Crystals of 5 elements: calculated band gap and formation energy

Here we compare 11 crystals of 5 elements in terms of their band gap and formation energy. The values were computed with r2SCAN, using VASP 6.6.1. The mean atomic mass is not a result of the calculations. It follows directly from the chemical formula.

\begin{tabular}{lrrrr}
\hline
crystal & structure & mean atomic mass (u) & band gap (eV) & formation energy (eV/atom) \\
\hline
InCuGeSnO6 & R3 & 47 & 0.0 & -1.5485 \\
Al3GaTe2Se2S2 & P1 & 63 & 2.2 & -0.8814 \\
Cs3RbLi2In2I12 & R3m & 113 & 1.5 & -1.3939 \\
LuYSiGeO7 & P1 & 43 & 5.0 & -3.1937 \\
Cd4Si3GeAs4P4 & P1 & 64 & 1.3 & -0.2171 \\
AlGa5As3P2N & Cm & 56 & 0.2 & -0.4420 \\
Ba4Ge2TeSe4S3 & Pm & 88 & 1.9 & -1.5852 \\
Ga6In6Sb9AsP2 & P1 & 97 & 0.0 & -0.2497 \\
Nb3Co3Si2GeSn & Pm & 70 & 0.0 & -0.2330 \\
KLiTaNbO6 & R3 & 42 & 3.3 & -2.8427 \\
La3YTa2Nb2O16 & C2 & 55 & 4.2 & -3.5256 \\
\hline
\end{tabular}

Of the crystals in the table, Cd4Si3GeAs4P4 has the highest formation energy, at −0.2171 eV/atom, and La3YTa2Nb2O16 the lowest, at −3.5256 eV/atom. The band gap and the formation energy broadly run against each other: where the band gap is larger, the formation energy is usually lower. Compare Cd4Si3GeAs4P4 with InCuGeSnO6. Although Cd4Si3GeAs4P4 has the larger band gap (1.3 eV versus 0.0 eV), its formation energy of −0.2171 eV/atom is higher than that of InCuGeSnO6, which is −1.5485 eV/atom. If we separate out the 4 crystals that contain oxygen, their mean formation energy comes to −2.7776 eV/atom, while the rest average −0.7146 eV/atom. Whether every crystal listed here can be made is not something these calculations can answer, and some are known only on paper.